The table lists the band gap and formation energy of 11 crystals that contain bromine, calculated with PBE+D3(BJ) in VASP 6.6.1.

```
crystal     structure  band gap (eV)  formation energy (eV/atom)
MoPBr          P6_3mc          0.000                     -0.3106
MoPBr             R3m          0.000                     -0.3136
Al2AsBr            Cm          0.000                     -0.3196
TaPBr           P-6m2          0.000                     -0.3280
Ru2Br3Cl3          Pm          0.000                     -0.5700
RuSbBr6         P-31m          0.000                     -0.6073
HfSnP2Br2          Pm          0.000                     -0.6187
Mg2PBr            R3m          0.457                     -0.7854
Ti2Br3Cl5          P1          1.976                     -1.5556
ZrHfBr6Cl2         P1          2.864                     -1.7123
Ti2BrN2F         Pmm2          0.597                     -1.8422
```

MoPBr (P6_3mc) has the highest formation energy in the table at -0.3106 eV/atom, while Ti2BrN2F has the lowest at -1.8422 eV/atom. A larger band gap mostly goes with a lower formation energy. Compared with Ti2BrN2F, Ti2Br3Cl5 has a larger band gap, 1.976 eV against 0.597 eV, and nevertheless a higher formation energy, -1.5556 eV/atom against -1.8422 eV/atom. Crystals that contain chlorine, 3 in number, average -1.2793 eV/atom in formation energy, while the rest average -0.6407 eV/atom.